## Table of formation energy and minimum direct gap for crystals of space group R3m that contain tellurium

For 14 crystals of space group R3m that contain tellurium, the table gives the formation energy and minimum direct gap as calculated with PBEsol in VASP 6.6.1. Mean atomic masses come straight from the formula, not from the calculations.

```
crystal       mean atomic mass (u)  formation energy (eV/atom)  minimum direct gap (eV)
Hg6Pb2Te6SeS                   156                     −0.1214                      0.6
CdPb4Te4S                      148                     −0.3749                      0.6
NbAu3Te3Se                     143                     −0.2493                      1.2
CuBiTeSe                       120                     −0.0053                      0.8
ZnInAsTe                        96                     −0.2888                      0.2
MgZn4Te5                        92                     −0.4714                      1.3
Zn2Be3Cd2Te7                    91                     −0.3088                      1.3
ZnInPTe                         85                     −0.2970                      0.5
Mg4SnTe4Se                      81                     −0.7628                      1.1
Zn5Te3S2                        77                     −0.4935                      0.3
Sc2Ni2SnTe                      76                     −0.8546                      0.8
Li3NbTe3Se                      72                     −0.6927                      1.9
Li3NbTe3S                       66                     −0.7395                      2.0
Na2Li2TeO                       34                     −1.0168                      1.0
```

In most cases, a crystal with a higher formation energy also has a higher mean atomic mass. Compare ZnInAsTe with CdPb4Te4S. The formation energy of ZnInAsTe is higher (−0.2888 eV/atom against −0.3749 eV/atom), while its mean atomic mass is lower (96 u against 148 u). Likewise, ZnInPTe does not fit the pattern when set beside MgZn4Te5. Its formation energy is higher (−0.2970 eV/atom against −0.4714 eV/atom), yet the mean atomic mass of ZnInPTe is lower than that of MgZn4Te5, 85 u against 92 u.